This memo collects calculated Debye temperature, bulk modulus, formation energy and maximum zone-centre phonon frequency without LO shift for 6 crystals of two elements. The calculations were run with WC in Quantum ESPRESSO 7.5.

| crystal | structure | elastic Debye temperature (K) | bulk modulus (GPa) | formation energy (eV/atom) | max. phonon at Γ, no LO shift (cm⁻¹) |
|---|---|---|---|---|---|
| TaC | rock salt | 580.96 | 341 | -0.6883 | 554 |
| NbC | rock salt | 766.90 | 318 | -0.6383 | 535 |
| Al3Rh | Cu3Au type | 416.09 | 146 | -0.4917 | 364 |
| Al2Co | antifluorite | 478.54 | 125 | -0.2795 | 329 |
| InN | rock salt | 496.45 | 178 | 0.1419 | 276 |
| ZnIn2 | fluorite | 162.11 | 50 | 0.0369 | 137 |

In most cases, a higher Debye temperature goes together with a higher bulk modulus. One exception: NbC has a higher Debye temperature than TaC (766.90 K against 580.96 K), while the bulk modulus of NbC is lower (318 GPa against 341 GPa). Splitting the table by whether the crystals have the rock-salt structure gives 3 crystals with a mean bulk modulus of 279 GPa, and a mean of 107 GPa for the rest.